## Calculated values of surface energy and mean nearest-neighbour distance, films that contain cadmium

Below are the surface energy and mean nearest-neighbour distance of 7 films that contain cadmium. All values come from bond-order calculations run in LAMMPS.

| crystal | crystal structure | film | surface energy (J/m²) | mean nearest-neighbour distance (Å) |
|---|---|---|---|---|
| ZnCd2Te3(010) | Imm2 | 20.2 Å | 0.59 | 2.68 |
| Cd2TeSe(100) | Pmn2_1 | 8.9 Å | 0.64 | 2.65 |
| ZnCd4Te5(100) | Imm2 | 9.2 Å | 0.60 | 2.72 |
| CdTe(110) | zinc blende | 11.5 Å | 0.57 | 2.80 |
| CdSe(110) | zinc blende | 17.2 Å | 0.75 | 2.61 |
| Cd3Te2Se(010) | Imm2 | 20.2 Å | 0.59 | 2.68 |
| ZnCdTe2(11-20) | R3m | 9.0 Å | 0.62 | 2.65 |

Crystals with a higher surface energy tend to have a smaller mean nearest-neighbour distance, though not without exception. ZnCd4Te5(100) is an exception to this: its surface energy is higher than that of ZnCd2Te3(010) (0.60 J/m² against 0.59 J/m²), yet its mean nearest-neighbour distance is larger (2.72 Å against 2.68 Å).